We computed the band gap and effective electron mass of 6 crystals that contain nitrogen with r2SCAN in VASP. The values are listed below.

```
crystal,structure,band gap (eV),electron mass (mₑ)
Ga3InN4,R3m,0.910,0.12
Ga3InN4,I-42m,1.356,0.13
GaInBN3,Imm2,1.406,0.20
AlGa4BN6,P3m1,2.882,0.27
Sr2ZnN2,I4/mmm,1.099,0.36
RbN3,R-3m,4.467,0.94
```

Looking down the table, one sees that the effective electron mass mostly follows the band gap: crystals with a larger band gap usually have a larger effective electron mass. The trend does not hold for GaInBN3 and Sr2ZnN2. Although GaInBN3 has the larger band gap of the two (1.406 eV against 1.099 eV), its effective electron mass is smaller than that of Sr2ZnN2 (0.20 mₑ against 0.36 mₑ). If the table is split into the 3 crystals that contain indium and the others, the mean effective electron mass is 0.15 mₑ for the first group and 0.52 mₑ for the second.